Below you will find 14 crystals that contain oxygen. Their band gaps were computed with PBE in GPAW 26.7.0. We did not relax the structures with the same method. They had already been relaxed with PBEsol. The mean atomic mass column is not computed by the method. It is fixed by the formula of each crystal.

| crystal | structure | mean atomic mass (u) | band gap (eV) |
|---|---|---|---|
| NaCa2LiSi2H2O8 | P1 | 18.5 | 4.9 |
| Ba2ZrSnO6 | Fm-3m | 58.1 | 4.2 |
| ScZn2Al3O8 | R-3m | 27.5 | 3.6 |
| TiZnO3 | C2/m | 32.2 | 3.0 |
| RbLiTa2O6 | Pmm2 | 55.0 | 2.2 |
| BaSrHfTiO6 | P4mm | 54.7 | 1.9 |
| TaV2SbO10 | P4 | 40.3 | 1.6 |
| YAgSO | P3m1 | 61.2 | 1.0 |
| ScGa2In3Cu6O12 | P-31m | 45.9 | 0.7 |
| MgSn3O4 | P2_1/m | 55.6 | 0.4 |
| Ga2CuAgO4 | P-6m2 | 46.9 | 0.4 |
| BaGeCO | R3m | 59.5 | 0.0 |
| VCuTeO | P4/nmm | 64.5 | 0.0 |
| WO2 | P4_2/mnm | 71.9 | 0.0 |

If you compare pairs of crystals, the one with the larger band gap mostly has the lower mean atomic mass. The tendency does not hold for Ba2ZrSnO6 and TaV2SbO10. The band gap of Ba2ZrSnO6 is 4.2 eV and that of TaV2SbO10 is 1.6 eV, but the mean atomic mass of Ba2ZrSnO6 (58.1 u) is higher than that of TaV2SbO10 (40.3 u).